The table below lists the minimum optical phonon frequency, formation energy and maximum zone-centre phonon frequency without LO shift of 7 crystals that contain silicon, calculated with PBEsol in GPAW 26.7.0.

<table>
<tr><th>crystal</th><th>min. optical phonon at Γ (cm⁻¹)</th><th>formation energy (eV/atom)</th><th>max. phonon at Γ, no LO shift (cm⁻¹)</th></tr>
<tr><td>Si3GeO8 (Cmmm)</td><td>195</td><td>-2.47</td><td>903.15</td></tr>
<tr><td>VWSi4 (Cmmm)</td><td>178</td><td>-0.49</td><td>432.39</td></tr>
<tr><td>W2MoSi6 (C222)</td><td>156</td><td>-0.44</td><td>422.33</td></tr>
<tr><td>Si3GeC2 (I-4m2)</td><td>113</td><td>0.17</td><td>737.92</td></tr>
<tr><td>Si4GePb (Imm2)</td><td>49</td><td>0.21</td><td>450.84</td></tr>
<tr><td>MoSiC2 (R3m)</td><td>134</td><td>0.30</td><td>780.92</td></tr>
<tr><td>Si2Ge2SnC (I-4m2)</td><td>42</td><td>0.41</td><td>507.65</td></tr>
</table>

Among these crystals, the formation energy is highest for Si2Ge2SnC (0.41 eV/atom) and lowest for Si3GeO8 (-2.47 eV/atom). On the whole, the minimum optical phonon frequency is lower where the formation energy is higher. The tendency does not hold for MoSiC2 and Si3GeC2. The formation energy is 0.30 eV/atom for MoSiC2 and 0.17 eV/atom for Si3GeC2, but the minimum optical phonon frequency of MoSiC2, 134 cm⁻¹, is higher than the 113 cm⁻¹ of Si3GeC2. Separating the 3 crystals that contain carbon from the remainder gives mean values of the formation energy of 0.29 eV/atom and -0.80 eV/atom, respectively.